Survey of ionisation energy, surface energy and mean nearest-neighbour distance in films with (010) faces

Using VASP with PBE, we computed the ionisation energy, surface energy and mean nearest-neighbour distance for a set of 16 films with (010) faces, listed in the table that follows.

| crystal | crystal structure | film | ionisation energy (eV) | surface energy (J/m²) | mean nearest-neighbour distance (Å) |
|---|---|---|---|---|---|
| TaNO(010) | P2_1/c | 5.1 Å | 3.3 | 2.890 | 1.93 |
| ZnGeN2(010) | Pna2_1 | 9.7 Å | 6.0 | 1.556 | 1.88 |
| NaAlO2(010) | Pna2_1 | 7.1 Å | 5.7 | 1.367 | 1.86 |
| Y2ScNbO7(010) | Cm | 14.4 Å | 5.5 | 1.175 | 1.97 |
| Mg3CdO4(010) | Cm | 8.4 Å | 5.6 | 1.083 | 1.98 |
| Al4AsP3(010) | Cm | 5.9 Å | 5.5 | 0.890 | 2.37 |
| Li3Zn2SbO6(010) | C2/m | 9.2 Å | 5.7 | 0.878 | 2.02 |
| SiGeO4(010) | Cmmm | 12.4 Å | 7.8 | 0.872 | 1.81 |
| Lu2In3N5(010) | Immm | 9.5 Å | 4.1 | 0.852 | 2.32 |
| Al4As3P(010) | Cm | 10.0 Å | 5.4 | 0.744 | 2.41 |
| TiGeO4(010) | Cmmm | 6.5 Å | 7.8 | 0.566 | 1.86 |
| Al3Ga2Sb5(010) | Cm | 4.4 Å | 5.0 | 0.415 | 2.64 |
| AlGaIn2As4(010) | Cm | 4.2 Å | 5.3 | 0.413 | 2.48 |
| Sb2Te2Se(010) | Pm | 14.7 Å | 4.9 | 0.304 | 2.83 |
| Sb2Te2S(010) | C2/m | 6.2 Å | 4.8 | 0.298 | 2.66 |
| LaSeBr(010) | Pnma | 6.8 Å | 5.9 | 0.136 | 2.93 |

LaSeBr(010) stands out with the largest mean nearest-neighbour distance in the table (2.93 Å), and SiGeO4(010) has the smallest mean nearest-neighbour distance (1.81 Å). Crystals with a higher surface energy mostly have a smaller mean nearest-neighbour distance, though the trend is not strict. An exception to this trend shows up with Al4AsP3(010) and TiGeO4(010). Although Al4AsP3(010) has the higher surface energy of the two (0.890 J/m² against 0.566 J/m²), its mean nearest-neighbour distance is larger, at 2.37 Å against 1.86 Å. TaNO(010) does not follow the tendency either. Its surface energy of 2.890 J/m² is higher than the 0.872 J/m² of SiGeO4(010), while its mean nearest-neighbour distance of 1.93 Å is larger than that of SiGeO4(010), which is 1.81 Å.